The table below gives calculated maximum atomic spin moment and band gap on the k-point mesh for 9 crystals of space group Pnma, obtained with PBE+U as implemented in VASP. A gap below 0.1 eV counts as zero.

\begin{tabular}{lrr}
\hline
crystal & max. spin moment of an atom (μB) & gap on the k-point mesh (eV) \\
\hline
TlFeCoO4 & 4.28 & 0.17 \\
TlFeNiO4 & 4.30 & 0.35 \\
Gd2MoC2 & 6.94 & 0.00 \\
LiVBO4 & 1.09 & 2.58 \\
EuHfSe2S & 6.72 & 0.89 \\
BaNiBiO4 & 2.01 & 1.41 \\
EuAl2Sb4 & 6.75 & 0.78 \\
BaEuSi4 & 6.73 & 0.63 \\
VBiO3 & 1.90 & 1.08 \\
\hline
\end{tabular}

As a rule, though not without exception, a larger maximum atomic spin moment is accompanied by a smaller band gap on the k-point mesh in this set. The trend does not hold for EuAl2Sb4 and TlFeCoO4. Although EuAl2Sb4 has the larger maximum atomic spin moment of the two (6.75 μB versus 4.28 μB), its band gap on the k-point mesh of 0.78 eV is larger than that of TlFeCoO4 (0.17 eV). The values of band gap on the k-point mesh span from 0.00 eV (Gd2MoC2) up to 2.58 eV (LiVBO4).